The table collects the calculated work function, surface energy and mean nearest-neighbour distance of 8 films that contain titanium, obtained with PBEsol as implemented in the unnamed code.

```
crystal,crystal structure,film,work function (eV),surface energy (J/m²),mean nearest-neighbour distance (Å)
HfTi2CN2(010),Imm2,4.3 Å,2.78,1.8,2.08
TiSe(10-10),NiAs type,5.8 Å,3.93,0.8,2.53
TiN(110),rock salt,8.9 Å,3.13,3.0,2.03
TiTa4Mo5(110),P4/mmm,6.8 Å,4.76,2.9,2.72
TiNbB2(010),Amm2,8.2 Å,3.94,3.8,2.04
TiAl2Ag(110),P4/mmm,10.2 Å,4.36,1.5,2.76
TiNiGe2(100),Pmn2_1,7.7 Å,4.36,1.3,2.45
Ti4Al3(0001),P6_3/m,11.2 Å,4.37,1.9,2.71
```

- Values of the work function range from 2.78 eV for HfTi2CN2(010) to 4.76 eV for TiTa4Mo5(110).
- A broad positive relation between mean nearest-neighbour distance and work function is seen: the crystals with a larger mean nearest-neighbour distance mostly show a larger work function.
- Counter to the trend, TiAl2Ag(110) shows a work function of 4.36 eV, which is smaller than the 4.37 eV found for Ti4Al3(0001), even though TiAl2Ag(110) has the larger mean nearest-neighbour distance (2.76 Å against 2.71 Å).